The following table brings together 15 crystals that contain barium, with elastic constant C11, density, Debye temperature and Young's modulus for each, as calculated with SevenNet-l3i5 in the program SevenNet.

| crystal | structure | C11 (GPa) | density (g/cm³) | elastic Debye temperature (K) | Young's modulus (GPa) |
|---|---|---|---|---|---|
| BaTiSe3 | P3m1 | 60 | 5.09 | 153.5 | 27 |
| Ba3MgP2O | P4/mmm | 47 | 3.73 | 205.8 | 38 |
| BaNaVF6 | P312 | 66 | 3.47 | 285.8 | 45 |
| BaPd4O8 | R-3m | 175 | 5.46 | 315.6 | 82 |
| Ba3Nb2PbO9 | P-3m1 | 167 | 6.29 | 318.0 | 99 |
| BaGa2Si2O8 | P-3 | 140 | 3.75 | 385.4 | 83 |
| BaSrTi2O6 | R3m | 233 | 5.34 | 387.5 | 106 |
| BaAlGaO3F2 | P-62c | 135 | 4.87 | 401.7 | 105 |
| Ba2CeNbO6 | P4/mmm | 235 | 6.17 | 405.1 | 152 |
| Ba2RuSnO6 | Fm-3m | 242 | 6.92 | 436.3 | 181 |
| Ba2ScZrO6 | Fm-3m | 236 | 5.54 | 457.3 | 166 |
| Ba2ZrNbO6 | Fm-3m | 283 | 6.20 | 462.8 | 188 |
| BaCaHf2O6 | P4/mmm | 326 | 7.31 | 473.9 | 224 |
| BaNaZrTaO6 | F-43m | 333 | 6.23 | 497.5 | 210 |
| BaGeO3 | cubic perovskite | 231 | 6.75 | 544.3 | 244 |

As a rule, crystals with a higher density here also have a higher Young's modulus, though the pattern is not without exceptions. Ba3Nb2PbO9 and Ba2ScZrO6 go against the tendency: Ba3Nb2PbO9 has the higher density of the two (6.29 g/cm³ against 5.54 g/cm³), while its Young's modulus is lower (99 GPa against 166 GPa).

Another counterexample comes from BaPd4O8 and BaAlGaO3F2. Although BaPd4O8 has a higher density (5.46 g/cm³ versus 4.87 g/cm³), its Young's modulus is lower than that of BaAlGaO3F2, at 82 GPa against 105 GPa. Although Ba3Nb2PbO9 and BaNaZrTaO6 share almost the same density, namely 6.29 g/cm³ and 6.23 g/cm³, they differ markedly in Young's modulus, with 99 GPa and 210 GPa.